Calculations with PBE in Quantum ESPRESSO supplied the band gap and volume per atom shown for the 17 crystals that contain caesium in this table. Unlike the other columns, the mean atomic mass comes from the formula alone and not from the calculations.

\begin{tabular}{lrrr}
\hline
crystal & mean atomic mass (u) & band gap (eV) & volume per atom (Å³) \\
\hline
Cs2Zn3TeN2 (P6/mmm) & 77 & 0.422 & 31.4 \\
Cs3KCl4 (Pm-3m) & 72 & 4.691 & 41.7 \\
Cs2YAuCl6 (Fm-3m) & 76 & 2.013 & 31.8 \\
CsWN2F (P4/mmm) & 73 & 0.000 & 15.0 \\
CsMn2P2 (I4/mmm) & 61 & 0.000 & 21.5 \\
Cs2YAgF6 (Fm-3m) & 58 & 3.351 & 20.7 \\
CsW3O9 (P6/mmm) & 64 & 0.000 & 14.4 \\
CsRb2Sn3Br9 (P-3m1) & 92 & 0.635 & 40.6 \\
CsRbCa2Y2Te6 (C2/m) & 103 & 1.411 & 41.3 \\
CsK2ScV2O8 (P-3m1) & 35 & 3.095 & 16.6 \\
CsGeI3 (R3m) & 117 & 1.012 & 45.2 \\
CsKF2 (P4/mmm) & 53 & 5.016 & 24.8 \\
CsSb2Se6 (Fd-3m) & 94 & 0.000 & 34.9 \\
Cs2LiMnC6N6 (Fm-3m) & 30 & 0.000 & 19.3 \\
Cs2RbPb3I9 (P-3m1) & 141 & 1.474 & 52.0 \\
CsRbMg2Cl6 (P-6m2) & 48 & 4.979 & 29.2 \\
CsTlI2 (P4/mmm) & 148 & 2.745 & 44.7 \\
\hline
\end{tabular}

The largest volume per atom in the set belongs to Cs2RbPb3I9 (52.0 Å³), and the smallest belongs to CsW3O9 (14.4 Å³). Sorting the table by mean atomic mass shows the volume per atom changing in the same direction in most cases, if not in all. Compare CsWN2F with CsRbMg2Cl6. The former has the higher mean atomic mass, 73 u against 48 u, but its volume per atom is smaller, 15.0 Å³ against 29.2 Å³.